The table lists the elastic constant C13 and elastic constant C33 of 14 crystals that contain barium, calculated with SevenNet-l3i5+D3(BJ) in SevenNet. The mean atomic mass column reflects the formula of each crystal, not a computed value.

| crystal | structure | C13 (GPa) | mean atomic mass (u) | C33 (GPa) |
|---|---|---|---|---|
| Ba2ZrPbO6 | P4/mmm | 71.51 | 66.9 | 248 |
| Ba2SrNb2O8 | R-3m | 65.33 | 52.0 | 188 |
| Ba2TaAlO6 | P4/mmm | 103.19 | 57.9 | 210 |
| Ba2SnPbF8 | P4mm | 18.76 | 62.7 | 20 |
| BaCaSn2O6 | P4/mmm | 76.49 | 51.1 | 288 |
| Ba5Ta2Nb2O15 | P-3m1 | 71.42 | 61.4 | 182 |
| Ba2Zr2Ti3O12 | R-3 | 72.22 | 41.7 | 132 |
| BaGaBCl2O3 | P6_3/m | 20.83 | 42.1 | 29 |
| BaHgAsF | P4/nmm | 36.55 | 108.0 | 52 |
| Ba2Hf7Se16 | R-3 | 45.32 | 111.5 | 87 |
| Ba2Hf7S16 | R-3 | 58.10 | 81.5 | 110 |
| BaMgTeSe | R3m | 31.06 | 92.1 | 67 |
| Ba2HgB2O6 | R-3m | 54.52 | 53.9 | 88 |
| BaGaBH2O3 | P6_3/m | 52.95 | 33.5 | 97 |

At 103.19 GPa, the elastic constant C13 of Ba2TaAlO6 is the highest in the set. Ba2SnPbF8 has the lowest, 18.76 GPa. The elastic constant C13 and the elastic constant C33 mostly increase together across the table. Ba2Zr2Ti3O12 and Ba2SrNb2O8 go the other way. Ba2Zr2Ti3O12 has the higher elastic constant C13, 72.22 GPa against 65.33 GPa, and still its elastic constant C33 is lower, 132 GPa against 188 GPa.

These calculations do not establish that every crystal here can be made. Some exist only on paper.